The density, maximum atomic spin moment, formation energy and lattice parameter a given here for 8 crystals with the cubic perovskite structure were calculated, with PBEsol as the method and VASP as the code.

```
crystal  density (g/cm³)  max. spin moment of an atom (μB)  formation energy (eV/atom)   a (Å)
MgCrO3              4.17                              1.29                       -1.91  3.6730
RbFeF3              4.66                              3.54                       -2.26  4.1345
NdAlO3              7.07                              2.85                       -3.34  3.7197
PrGaO3              7.62                              1.91                       -2.62  3.8334
NdGaO3              7.77                              2.88                       -2.61  3.8260
SmAgO3              7.98                              5.25                       -1.37  3.9943
SmCuO3              8.12                              5.11                       -1.84  3.7697
SmAuO3              9.84                              5.34                       -1.29  4.0560
```

The maximum atomic spin moment ranges from 1.29 μB for MgCrO3 to 5.34 μB for SmAuO3. In most cases, the crystal with the higher density also has the larger maximum atomic spin moment. An example that does not fit is PrGaO3, whose density (7.62 g/cm³) is higher than that of RbFeF3 (4.66 g/cm³), although its maximum atomic spin moment (1.91 μB) is smaller than that of RbFeF3 (3.54 μB).